Maximum atomic spin moment, defect formation energy and gap between filled and empty levels across a set of point defects in crystals that contain oxygen

The table lists maximum atomic spin moment, defect formation energy and gap between filled and empty levels for 6 point defects in crystals that contain oxygen. All values were calculated with PBEsol in VASP.

```json
[
  {"crystal": "BaSrMn2O6", "crystal structure": "P6_3/mmc", "defect": "Ba-on-Sr antisite, cell of 40 atoms", "max. spin moment of an atom (μB)": 2.65, "defect formation energy (eV)": 0.3, "gap between filled and empty levels (eV)": 0.180},
  {"crystal": "SiGe2SnO8", "crystal structure": "Imm2", "defect": "Ge vacancy (site 2 of 2), cell of 35 atoms", "max. spin moment of an atom (μB)": 0.68, "defect formation energy (eV)": 11.2, "gap between filled and empty levels (eV)": 0.000},
  {"crystal": "AlPO4", "crystal structure": "I-4", "defect": "Al-on-P antisite, −1% biaxial strain in the (001) plane, cell of 30 atoms", "max. spin moment of an atom (μB)": 0.38, "defect formation energy (eV)": 4.8, "gap between filled and empty levels (eV)": 0.546},
  {"crystal": "SrSc2ZrO6", "crystal structure": "Pmc2_1", "defect": "Sc interstitial, cell of 41 atoms", "max. spin moment of an atom (μB)": 0.36, "defect formation energy (eV)": 5.4, "gap between filled and empty levels (eV)": 0.165},
  {"crystal": "ZnCdSnO4", "crystal structure": "Imma", "defect": "Zn vacancy, cell of 27 atoms", "max. spin moment of an atom (μB)": 0.29, "defect formation energy (eV)": 5.5, "gap between filled and empty levels (eV)": 0.000},
  {"crystal": "La2O3", "crystal structure": "Ia-3", "defect": "La vacancy (site 1 of 2), cell of 39 atoms", "max. spin moment of an atom (μB)": 0.19, "defect formation energy (eV)": 13.1, "gap between filled and empty levels (eV)": 0.000}
]
```

The gap between filled and empty levels and the defect formation energy mostly move in opposite directions. Where the gap between filled and empty levels is larger, the defect formation energy is usually lower. Compare the Al-on-P antisite in AlPO4 with the Ba-on-Sr antisite in BaSrMn2O6. The gap between filled and empty levels is 0.546 eV for the Al-on-P antisite in AlPO4 and 0.180 eV for the Ba-on-Sr antisite in BaSrMn2O6, so it is larger for the Al-on-P antisite in AlPO4. The defect formation energy is 4.8 eV for the Al-on-P antisite in AlPO4 and 0.3 eV for the Ba-on-Sr antisite in BaSrMn2O6, which is higher for the Al-on-P antisite in AlPO4.

The defects considered here are neutral. Atoms removed or added are exchanged with the pure elements.